## The minimum direct gaps of crystals of space group R3m

Calculations with LDA (VWN) in FLEUR MaX-R8.1 gave the minimum direct gaps of 10 crystals of space group R3m. The table below shows the results. The crystal structures had been relaxed with PBEsol before these calculations. The mean atomic mass depends only on the formula. The calculations do not affect it.

| crystal | mean atomic mass (u) | minimum direct gap (eV) |
|---|---|---|
| Tl3AsSe3 | 132 | 0.3 |
| CdPbSeS | 108 | 0.8 |
| Al2O3 | 20 | 4.1 |
| TiSiC2 | 25 | 1.3 |
| AlBiO3 | 57 | 2.9 |
| ZrSiC2 | 36 | 1.0 |
| ScGaIn2N4 | 50 | 1.3 |
| KNbO3 | 36 | 3.0 |
| GaInAsP | 73 | 0.2 |
| Zn2TeSe | 84 | 0.4 |

Most crystals with a higher mean atomic mass show a smaller minimum direct gap. Compare AlBiO3 and ZrSiC2. The mean atomic mass is 57 u for AlBiO3 and 36 u for ZrSiC2. The minimum direct gap is 2.9 eV for AlBiO3 and 1.0 eV for ZrSiC2. So AlBiO3 has the higher mean atomic mass but the larger minimum direct gap. The 3 crystals that contain oxygen have a mean minimum direct gap of 3.3 eV. The others have a mean of 0.8 eV.